### Table: density and mean nearest-neighbour distance of crystals of space group R32

The table lists density and mean nearest-neighbour distance for 15 crystals of space group R32, calculated with PET-OMat-S in UPET 0.3.1. Mean atomic mass comes from the formula alone, not from the calculations.

```
crystal	density (g/cm³)	mean nearest-neighbour distance (Å)	mean atomic mass (u)
LiPC2O6	2.55	1.474	16
ScAlO3	3.85	1.972	24
MgZrAl2O6	4.56	1.924	27
VCrO3	4.75	2.020	30
Zr3Te2S	6.96	2.818	93
NaLiTa2O6	6.98	2.039	49
LaTi2BiO6	7.19	2.106	54
LaLuAl2O6	7.23	1.991	46
Nb3Al2Mo3	7.80	2.616	78
Cr3Mo3Si2	7.85	2.424	63
Ta2CuAgO6	8.84	2.047	63
Cr3Mo3Ge2	8.94	2.449	74
TaNb5N6	9.11	2.236	61
Cr3Mo3Sn2	9.22	2.546	85
Cr3Mo3Pb2	10.90	2.606	107
```

Where the density is higher, the mean atomic mass is higher in most cases. TaNb5N6 and Zr3Te2S run against this: TaNb5N6 has the higher density (9.11 g/cm³ against 6.96 g/cm³), yet its mean atomic mass is lower, 61 u against 93 u. Density equals mean atomic mass over volume per atom. Zr3Te2S has heavier atoms than TaNb5N6, but they take up 22.3 Å³ against 11.1 Å³, and that is why Zr3Te2S ends up less dense. Along Cr3Mo3Si2 7.85 g/cm³, Cr3Mo3Ge2 8.94 g/cm³, Cr3Mo3Sn2 9.22 g/cm³, Cr3Mo3Pb2 10.90 g/cm³, one element moves down its group and the density rises at each step. A similar density does not ensure a similar mean atomic mass: Zr3Te2S and NaLiTa2O6 have 6.96 g/cm³ and 6.98 g/cm³, yet 93 u and 49 u. The mean density is 5.74 g/cm³ among the 8 crystals that contain oxygen and 8.68 g/cm³ among the rest.